The values in the table come from Stillinger-Weber calculations in LAMMPS and give the volume per atom and density of 9 crystals that contain sulfur. The column for mean atomic mass comes from the formula alone and not from the calculations.

| crystal | volume per atom (Å³) | density (g/cm³) | mean atomic mass (u) |
|---|---|---|---|
| ZnS (P3m1) | 19.75 | 4.1 | 48.7 |
| Zn4CdSe2S3 (R3m) | 21.98 | 4.7 | 62.8 |
| Zn4TeSeS2 (P-4m2) | 22.97 | 4.8 | 66.5 |
| Zn4TeSeS2 (R3m) | 22.92 | 4.8 | 66.5 |
| Zn6Te2SeS3 (P3m1) | 23.29 | 4.9 | 68.6 |
| Zn5Se4S (I-4m2) | 22.23 | 5.0 | 67.5 |
| Zn2Cd2TeSe2S (P2) | 25.86 | 5.4 | 84.1 |
| Zn2Hg2SeS3 (Pm) | 23.05 | 6.4 | 88.4 |
| Cd4Hg2Se5S (Cm) | 27.33 | 6.5 | 106.5 |

Cd4Hg2Se5S has the largest volume per atom in the table, 27.33 Å³, and ZnS has the smallest, 19.75 Å³. The table shows a general tendency for the mean atomic mass to increase along with the volume per atom, although not in every case. An exception is Zn4TeSeS2 (P-4m2): its volume per atom of 22.97 Å³ is larger than that of Zn5Se4S (22.23 Å³), while its mean atomic mass of 66.5 u is lower than that of Zn5Se4S (67.5 u).